# Films that contain zinc: electron affinity, ionisation energy and minimum direct gap

This table covers 9 films that contain zinc. For each of them it gives the electron affinity, ionisation energy and minimum direct gap. The values come from PBE+D4 calculations run in CP2K. Each crystal structure was first relaxed with PBEsol. The present values were calculated afterwards.

| crystal | crystal structure | film | electron affinity (eV) | ionisation energy (eV) | minimum direct gap (eV) |
|---|---|---|---|---|---|
| CdZnS2(11-20) | P3m1 | 3.9 Å | 3.524 | 6.3 | 2.756 |
| Zn2SeS(11-20) | P3m1 | 7.8 Å | 3.527 | 6.0 | 2.475 |
| ZnO(10-10) | wurtzite | 5.6 Å | 4.513 | 5.9 | 1.368 |
| Zn3SeS2(100) | Imm2 | 5.8 Å | 3.595 | 5.9 | 2.356 |
| Zn2HgSeS2(100) | Imm2 | 5.9 Å | 4.030 | 5.7 | 1.678 |
| MgZn2Te2Se(100) | Imm2 | 6.4 Å | 3.435 | 5.2 | 1.959 |
| ZnTe(10-10) | wurtzite | 11.1 Å | 3.344 | 5.1 | 1.737 |
| ZnCdTe2(110) | I-42d | 8.9 Å | 3.177 | 4.9 | 1.716 |
| ZnS(10-10) | P6_3mc | 4.4 Å | 4.102 | 4.9 | 0.772 |

Taken together, the 3 crystals that contain tellurium average 5.1 eV in ionisation energy. The remaining crystals average 5.8 eV. The minimum direct gap and the ionisation energy tend to rise together. This holds for most, though not necessarily all, entries. ZnTe(10-10) and ZnO(10-10) go against this tendency. ZnTe(10-10) has the larger minimum direct gap, 1.737 eV against 1.368 eV. Yet its ionisation energy is lower, 5.1 eV against 5.9 eV.